### Calculated density of states near the Fermi level and defect formation energy for point defects in crystals that contain tellurium

For 10 point defects in crystals that contain tellurium I have put together the density of states near the Fermi level and defect formation energy below. None of these numbers are measured. They come from r2SCAN calculations run in VASP 6.6.1.

| crystal | crystal structure | defect | DOS within 0.4 eV of the Fermi level (states/eV per atom) | defect formation energy (eV) |
|---|---|---|---|---|
| In4Te3O3 | Cm | H interstitial, cell of 31 atoms | 0.2 | 0.288 |
| CdSnTeSe | R3m | Se vacancy, cell of 27 atoms | 0.1 | 2.193 |
| Y8SbAs3Te4 | R-3m | H interstitial, cell of 33 atoms | 0.3 | 0.042 |
| GaInTe2 | R-3m | Ga interstitial, cell of 29 atoms | 0.4 | 1.020 |
| NbWTe4 | – | Nb vacancy, sheet, cell of 35 atoms | 0.4 | 3.156 |
| FeTe2 | Pnnm | Li interstitial, cell of 25 atoms | 0.6 | 0.362 |
| Tl5Te3 | I4/mcm | Tl vacancy (6-fold site), cell of 31 atoms | 0.4 | 1.283 |
| Ag3BiTe4 | C2/m | Te vacancy (next to 4 Ag and 2 Bi), cell of 23 atoms | 0.4 | 0.961 |
| ReMoTe2S2 | Imm2 | S vacancy (next to 1 Mo and 2 Re), cell of 23 atoms | 0.4 | 3.915 |
| Cu2SiTe3 | Imm2 | Si-on-Te antisite (next to 2 Cu and 2 Si), cell of 30 atoms | 0.3 | 1.118 |

Of the crystals in the table, the S vacancy in ReMoTe2S2 has the highest defect formation energy (3.915 eV) and the H interstitial in Y8SbAs3Te4 the lowest defect formation energy (0.042 eV). The defect formation energy does not follow the density of states near the Fermi level in any obvious way in this set. We treat the defects as neutral, and the energies assume atoms are exchanged with the pure elements.